Point defects in crystals that contain yttrium: maximum shift of a host atom and density of states near the Fermi level

Listed here are 9 point defects in crystals that contain yttrium with their maximum shift of a host atom and density of states near the Fermi level. I obtained every value from PBEsol calculations run in VASP 6.6.1.

```
crystal    crystal structure                                               defect  max. shift of a host atom (Å)  DOS within 0.4 eV of the Fermi level (states/eV per atom)
YSb                rock salt                         Sb vacancy, cell of 31 atoms                           0.03                                                      0.271
YInPt                  P-62m  Pt vacancy (next to 3 In and 6 Y), cell of 26 atoms                           0.06                                                      0.629
LiYCu4                 F-43m                         Cu vacancy, cell of 23 atoms                           0.06                                                      0.517
Y2TeSe                  R-3m                         Te vacancy, cell of 27 atoms                           0.10                                                      0.484
YAg                CsCl type                          Y vacancy, cell of 31 atoms                           0.16                                                      0.786
YSe                rock salt                     H interstitial, cell of 33 atoms                           0.22                                                      0.483
LaYPt4Si4               Cmmm           Pt vacancy (site 1 of 2), cell of 29 atoms                           0.23                                                      0.404
Y2PCl3                P4/mmm                     P interstitial, cell of 25 atoms                           0.25                                                      0.322
YHg                CsCl type                     O interstitial, cell of 33 atoms                           0.63                                                      0.833
```

Of all entries, the O interstitial in YHg shows the largest maximum shift of a host atom (0.63 Å) and the Sb vacancy in YSb the smallest (0.03 Å). I see no clear relation between density of states near the Fermi level and maximum shift of a host atom in this table.